We calculated band gap and ionisation energy for 8 films with (10-11) faces. All values come from HSE06@PBE calculations carried out in GPAW 26.7.0. The crystal structures used here had been relaxed beforehand with PBEsol.

```
crystal	crystal structure	film	band gap (eV)	ionisation energy (eV)
SrCd2As2(10-11)	P-3m1	6.8 Å	1.38	4.23
Li2ZrN2(10-11)	P-3m1	10.0 Å	2.43	4.24
C(10-11)	R-3	7.1 Å, H-capped	3.97	4.80
Y2TeO6(10-11)	R-3	9.8 Å	4.73	7.33
GaInO3(10-11)	R-3	8.6 Å	2.75	7.79
SrSb2O6(10-11)	P-31m	3.5 Å	3.60	7.80
Ga2O3(10-11)	R-3c	4.1 Å	3.99	8.42
Al2O3(10-11)	R-3c	7.9 Å	5.59	8.68
```

As a rule, though not without exceptions, the band gap is larger for crystals whose ionisation energy is higher. A departure from this pattern is seen for GaInO3(10-11) and C(10-11). Their ionisation energies are 7.79 eV and 4.80 eV, so GaInO3(10-11) has the higher ionisation energy, but the band gaps are 2.75 eV and 3.97 eV, so the band gap of GaInO3(10-11) is smaller. Averaged over the 5 crystals that contain oxygen, the band gap is 4.13 eV, while the remaining crystals average 2.59 eV.